Table of in-plane Young's modulus and minimum direct gap for single layers

For 8 single layers, the table gives the in-plane Young's modulus and minimum direct gap as calculated with LDA in the unnamed code.

```
crystal,in-plane Young's modulus (N/m),minimum direct gap (eV)
WSe2,130.22,1.745
WO2,253.33,1.994
WS2,152.52,1.987
PbS,57.95,1.501
GeS,39.76,1.370
WTe2,99.49,1.243
MoSeS,128.23,1.755
WSeS,141.35,1.881
```

Where the in-plane Young's modulus is higher, the minimum direct gap is mostly larger as well. One exception is WSe2, whose in-plane Young's modulus (130.22 N/m) is higher than that of MoSeS (128.23 N/m) while its minimum direct gap (1.745 eV) is smaller than that of MoSeS (1.755 eV). Among these crystals, WO2 has the largest minimum direct gap, at 1.994 eV, and WTe2 the smallest minimum direct gap, at 1.243 eV.